## Band gap and electron affinity of films with (010) faces

I calculated the band gap and electron affinity of 12 films with (010) faces with LDA in GPAW 26.7.0, and the results are in the table below. The relaxation of the structures was done separately, with PBE, before these calculations.

| crystal | crystal structure | film | band gap (eV) | electron affinity (eV) |
|---|---|---|---|---|
| ScAlGaN3(010) | Imm2 | 6.6 Å | 1.816 | 3.05 |
| Ba3Cd2Sb4(010) | C2/m | 4.9 Å | 0.419 | 3.07 |
| Zn3TeSeS(010) | Cm | 6.1 Å | 1.908 | 3.97 |
| ZnCdHgTe3(010) | Imm2 | 4.6 Å | 1.493 | 3.98 |
| HfO2(010) | Pca2_1 | 15.1 Å | 3.399 | 4.07 |
| BiSeCl(010) | Pnma | 8.3 Å | 1.940 | 4.20 |
| AlH3(010) | Pnnm | 7.4 Å | 2.563 | 4.29 |
| Zn2CdSe2S(010) | Cm | 8.1 Å | 1.639 | 4.42 |
| Zn2Hg3Te4Se(010) | Cm | 9.0 Å | 0.834 | 4.48 |
| SiO2(010) | Cc | 13.2 Å | 1.584 | 5.30 |
| TiO2(010) | Pbca | 9.3 Å | 2.440 | 5.78 |
| GeSnO4(010) | Cmmm | 13.3 Å | 0.726 | 7.05 |

Of all the crystals here, GeSnO4(010) has the largest electron affinity (7.05 eV), while ScAlGaN3(010) has the smallest (3.05 eV). In this table, the band gap and the electron affinity are not related in any clear way. Taking the 4 crystals that contain oxygen on their own, their electron affinity averages 5.55 eV, against 3.93 eV for the rest.